**Computed defect formation energy, outward shift of the neighbours and gap between filled and empty levels for point defects in crystals that contain oxygen**

Calculated defect formation energy, outward shift of the neighbours and gap between filled and empty levels for 12 point defects in crystals that contain oxygen follow. Method: PBE, program: VASP.

\begin{tabular}{lrrrrr}
\hline
crystal & crystal structure & defect & defect formation energy (eV) & mean outward shift of neighbours (Å) & gap between filled and empty levels (eV) \\
\hline
Zn4CdO5 & Cm & O vacancy (site 4 of 5), cell of 29 atoms & 3.743 & -0.2 & 1.230 \\
LiMg6GaO8 & P4/mmm & O vacancy (next to 6 Mg), cell of 31 atoms & 6.729 & 0.0 & 0.865 \\
MgZn2O3 & Cmc2\_1 & Zn-on-Mg antisite, cell of 24 atoms & 2.444 & 0.0 & 1.226 \\
Mg3ZnO4 & R-3m & Mg vacancy (site 1 of 2), cell of 31 atoms & 7.541 & 0.1 & 0.000 \\
AlGaIn2O6 & P-6m2 & O vacancy (next to 1 Ga and 3 In), cell of 29 atoms & 4.192 & 0.0 & 0.323 \\
MgZnO2 & Cm & O vacancy (next to 1 Mg and 3 Zn), −2\% biaxial strain in the (10-10) plane, cell of 31 atoms & 4.041 & 0.0 & 2.224 \\
Ga3InO6 & Cm & Ga vacancy (site 1 of 3), cell of 29 atoms & 8.609 & 0.3 & 0.023 \\
Li2ZrTeO6 & R3 & Te-on-Li antisite (site 2 of 2), cell of 40 atoms & 7.598 & 0.2 & 0.000 \\
AlGa3O6 & R3 & Ga vacancy (site 1 of 3), cell of 39 atoms & 8.445 & 0.2 & 0.052 \\
ZrHf3O8 & Amm2 & Zr-on-Hf antisite (site 2 of 2), cell of 24 atoms & 0.284 & 0.0 & 4.332 \\
AlGaCu2O4 & P-3m1 & Cu-on-Al antisite, cell of 32 atoms & 6.194 & 0.1 & 0.000 \\
Li2HfWO6 & R3 & W-on-Li antisite (3-fold site), cell of 40 atoms & 4.544 & -0.2 & 0.000 \\
\hline
\end{tabular}

The table shows a tendency for defect formation energy to follow outward shift of the neighbours. Crystals with a larger outward shift of the neighbours mostly have a higher defect formation energy. The Zn-on-Mg antisite in MgZn2O3 and the W-on-Li antisite in Li2HfWO6 go against this tendency. The Zn-on-Mg antisite in MgZn2O3 has the larger outward shift of the neighbours (0.0 Å against −0.2 Å), yet its defect formation energy is lower: 2.444 eV against 4.544 eV. A further case runs against the trend. The O vacancy in Zn4CdO5 has an outward shift of the neighbours of −0.2 Å and a defect formation energy of 3.743 eV, while the Zr-on-Hf antisite in ZrHf3O8 has 0.0 Å and 0.284 eV, so the Zr-on-Hf antisite in ZrHf3O8 has the larger outward shift of the neighbours of the two, yet its defect formation energy is lower. Defect formation energy ranges from 0.284 eV for the Zr-on-Hf antisite in ZrHf3O8 to 8.609 eV for the Ga vacancy in Ga3InO6. Defects here carry no charge. Energies are given for atoms exchanged with the pure elements.